The table below lists the shear modulus and elastic constant C12 of 20 crystals of space group P-3m1, as calculated with CHGNet 0.3.0 in the chgnet package.

| crystal | shear modulus (GPa) | C12 (GPa) |
|---|---|---|
| MgBe2P2 | 18 | -11 |
| K2SnF6 | 6 | 15 |
| Cs2SnF6 | 7 | 15 |
| Rb2SnF6 | 8 | 16 |
| Tl2SnF6 | 8 | 17 |
| CsScMo2O8 | 11 | 18 |
| BaCd2Sb2 | 1 | 23 |
| Pb3Te2Se | 3 | 30 |
| BaCd2P2 | 10 | 32 |
| BaCd2As2 | 4 | 34 |
| Cs3ScV2O8 | 16 | 40 |
| CsK2ScV2O8 | 23 | 41 |
| LiCrS2 | 25 | 51 |
| Li2SnO2 | 36 | 65 |
| MnNi2O3 | 48 | 66 |
| MgBe2As2 | 13 | 67 |
| W2MoO9 | 89 | 108 |
| MgBe2N2 | 96 | 113 |
| La2O3 | 17 | 121 |
| Gd2O3 | 43 | 156 |

At 96 GPa, the shear modulus of MgBe2N2 is the highest in this set. That of BaCd2Sb2, at 1 GPa, is the lowest. As a rule, though not without exceptions, the crystals with the higher shear modulus are also those with the higher elastic constant C12. This does not hold for MgBe2P2 and BaCd2As2. The shear modulus is 18 GPa for MgBe2P2 and 4 GPa for BaCd2As2, whereas the elastic constant C12 is -11 GPa for MgBe2P2 and 34 GPa for BaCd2As2, so that the elastic constant C12 of MgBe2P2 is lower.